### Tabulated volume per atom and band gap of crystals that contain cadmium

For 12 crystals that contain cadmium, the volume per atom and band gap were calculated with r2SCAN in VASP. The results are given in the following table.

```
crystal	structure	volume per atom (Å³)	band gap (eV)
MgCd3	Cu3Au type	21.070	0.0
CdPb2SeS2	I4/mmm	25.561	0.3
Cd4Te3Se	Cm	33.632	0.9
Zn2CdHgS4	Cm	22.517	1.3
MgCdAg2	Heusler	18.317	0.0
Zn4CdSe4S	Imm2	23.193	1.8
CdH2	fluorite	10.824	0.0
Ca5CdO6	P2/m	13.748	3.6
Cd3HgS4	Cm	25.646	1.1
Zn2BeCdTe2Se2	Cmm2	25.527	1.7
CdPbTeSe	P3m1	36.563	1.0
CdCuAgI4	I-4	35.735	1.8
```

No clear relation between band gap and volume per atom is apparent in this table.